Each row of the table below is one of 10 films with (100) faces. The columns give the minimum direct gap, mean nearest-neighbour distance and electron affinity, which we calculated with PBE in Quantum ESPRESSO.

<table>
<tr><th>crystal</th><th>crystal structure</th><th>film</th><th>minimum direct gap (eV)</th><th>mean nearest-neighbour distance (Å)</th><th>electron affinity (eV)</th></tr>
<tr><td>RbCuTe(100)</td><td>P4/nmm</td><td>7.1 Å</td><td>0.90</td><td>2.8811</td><td>2.12</td></tr>
<tr><td>Rb2S3(100)</td><td>Cmc2_1</td><td>11.3 Å</td><td>1.37</td><td>2.5749</td><td>3.06</td></tr>
<tr><td>Al2InP3(100)</td><td>Cmc2_1</td><td>17.9 Å</td><td>2.06</td><td>2.3935</td><td>3.93</td></tr>
<tr><td>La4Y2O9(100)</td><td>C2/m</td><td>13.5 Å</td><td>1.95</td><td>2.2932</td><td>2.24</td></tr>
<tr><td>HfSnO4(100)</td><td>P-42_1m</td><td>9.7 Å</td><td>2.39</td><td>2.0294</td><td>5.45</td></tr>
<tr><td>YTaO4(100)</td><td>P2_1</td><td>5.2 Å</td><td>3.11</td><td>1.9800</td><td>3.73</td></tr>
<tr><td>ZrTiO4(100)</td><td>C2/m</td><td>10.3 Å</td><td>2.10</td><td>1.9788</td><td>4.02</td></tr>
<tr><td>GeSnO4(100)</td><td>Pmn2_1</td><td>9.3 Å</td><td>0.40</td><td>1.9041</td><td>6.28</td></tr>
<tr><td>TiO2(100)</td><td>rutile</td><td>7.0 Å</td><td>2.07</td><td>1.8814</td><td>5.68</td></tr>
<tr><td>AlGaO3(100)</td><td>C2/m</td><td>10.4 Å</td><td>2.62</td><td>1.8479</td><td>4.29</td></tr>
</table>

Next we compared the electron affinity with the mean nearest-neighbour distance. Crystals with a larger electron affinity mostly had a smaller mean nearest-neighbour distance, though not in every case. The trend did not hold for every pair. HfSnO4(100) had the larger electron affinity (5.45 eV against 4.02 eV), yet its mean nearest-neighbour distance (2.0294 Å) was larger than that of ZrTiO4(100) (1.9788 Å). The 7 crystals that contain oxygen had a mean electron affinity of 4.53 eV. For the other crystals the mean was 3.04 eV. The electron affinity was largest for GeSnO4(100) at 6.28 eV and smallest for RbCuTe(100) at 2.12 eV.